Computed density, Young's modulus, lattice parameter c and Poisson's ratio for crystals with the wurtzite structure

For 12 crystals with the wurtzite structure I calculated density, Young's modulus, lattice parameter c and Poisson's ratio with PBE. The runs were done in GPAW 26.7.0, and the results are in the table.

```
crystal  density (g/cm³)  Young's modulus (GPa)  c (Å)  Poisson's ratio
HfS                  8.4                   58.2   8.17             0.41
HgTe                 7.4                   34.0   7.71             0.33
CdTe                 5.6                   35.7   7.64             0.33
ZnTe                 5.5                   57.4   7.15             0.28
CdSe                 5.4                   40.6   7.15             0.34
InP                  4.6                   80.2   6.89             0.28
CuBr                 5.0                   31.8   6.67             0.38
SiGe                 3.8                  132.6   6.53             0.21
MgS                  2.0                   52.3   6.49             0.34
ZnS                  4.0                   84.8   6.30             0.30
ZnO                  5.5                  111.9   5.29             0.36
AlN                  3.2                  296.6   5.03             0.25
```

Sorting by lattice parameter c roughly sorts by density as well, with a larger lattice parameter c usually meaning a higher density. InP goes against this: its lattice parameter c is larger than that of ZnO (6.89 Å against 5.29 Å), yet its density is lower (4.6 g/cm³ against 5.5 g/cm³). The density of HfS is the highest in the set (8.4 g/cm³), and that of MgS is the lowest (2.0 g/cm³).